Below you'll find band gap, volume per atom and density for 8 crystals that contain scandium. These are calculated values. I used GPAW 26.7.0 with PBE.

```
crystal,structure,band gap (eV),volume per atom (Å³),density (g/cm³)
YScAlN3,Imm2,0.619,11.714,4.8
Sc3CdC,Pm-3m,0.000,18.951,4.5
Sc3ZrGaIn,P3m1,0.000,21.656,5.2
ScAl2InN4,Ama2,2.153,12.824,4.4
Sc2GeSe4,I-4m2,0.527,23.728,4.8
LaScNb2O8,I-4,3.455,12.739,5.4
ScTaO4,P-4m2,2.571,10.772,7.4
KScTi2O6,P4/mmm,1.397,11.565,4.0
```

The mean band gap is 2.474 eV for the 3 crystals that contain oxygen. For all others it is 0.660 eV. Band gap and volume per atom tend to go opposite ways. Where the band gap is larger, the volume per atom is usually smaller. ScAl2InN4 and YScAlN3 go against this. ScAl2InN4 has the larger band gap of the two (2.153 eV against 0.619 eV), but its volume per atom is larger: 12.824 Å³ against 11.714 Å³.